Layer spacing and band gap of sheets that contain bismuth

The 8 sheets that contain bismuth in this table are compared by layer spacing and band gap. The calculations used PBE+D3(BJ) and were run in VASP 6.6.1.

```
crystal,form,layer spacing (Å),band gap (eV)
Bi3N4,"parallel, N over Bi",9.72,0.00
NbBiC2,2 layers,7.18,0.00
AuBiAsCl,2 layers,7.79,0.00
AgBiAsCl,2 layers,7.41,0.00
AlBiS3,2 layers,9.41,0.38
Bi2Se3,3 layers,9.51,0.39
BiSbTe2Se,"parallel, Te over Sb",10.19,0.50
BiSbTe3,"parallel, Te over Sb",10.45,0.55
```

With some exceptions, the crystals with larger band gaps are also those with larger layer spacings. AlBiS3 and Bi3N4 run against this tendency. Although the band gap of AlBiS3 is larger, 0.38 eV as against 0.00 eV, its layer spacing (9.41 Å) is smaller than that of Bi3N4 (9.72 Å). No crystal in the table exceeds the layer spacing of BiSbTe3, which is 10.45 Å, and none falls below that of NbBiC2, which is 7.18 Å.